The table below collects the substitution energy, distance to the site's neighbours and density of states near the Fermi level of 9 point defects in crystals that contain copper, all of them calculated with PBEsol in the unnamed code.

| crystal | crystal structure | defect | substitution energy (eV) | mean distance to neighbours (Å) | DOS within 0.4 eV of the Fermi level (states/eV per atom) |
|---|---|---|---|---|---|
| CaCuO2 | P4/mmm | Ga-doped, cell of 32 atoms | -1.765 | 1.899 | 0.15 |
| Al6Cu5Ir | Pmmm | Au-doped, cell of 24 atoms | -0.067 | 2.798 | 0.24 |
| CuAg5Sn2 | Pm | Li-doped, cell of 32 atoms | -0.760 | 2.894 | 0.27 |
| Cu3Sn | P6_3/mmc | Ge-doped, cell of 24 atoms | 0.097 | 2.636 | 0.28 |
| CuPtAsS2 | Cmc2_1 | Ni-doped, cell of 30 atoms | 0.575 | 2.352 | 0.29 |
| Cu5AgSn2 | Amm2 | Co-doped, cell of 32 atoms | 0.372 | 2.715 | 0.33 |
| Al3Cu | C2/m | Ga-doped, cell of 36 atoms | 0.040 | 2.788 | 0.34 |
| Cu3AsSe4 | I-42m | I-doped, cell of 32 atoms | 0.187 | 2.708 | 0.44 |
| ScInCu | P6_3/mmc | Hf-doped, cell of 36 atoms | 0.520 | 3.004 | 0.68 |

The density of states near the Fermi level broadly follows the substitution energy, so that crystals whose substitution energy is higher tend to have a density of states near the Fermi level that is higher too. The tendency does not hold everywhere. Compared with I-doped Cu3AsSe4, Ni-doped CuPtAsS2 has the higher substitution energy (0.575 eV against 0.187 eV) but a density of states near the Fermi level that is lower, 0.29 states/eV per atom against 0.44 states/eV per atom.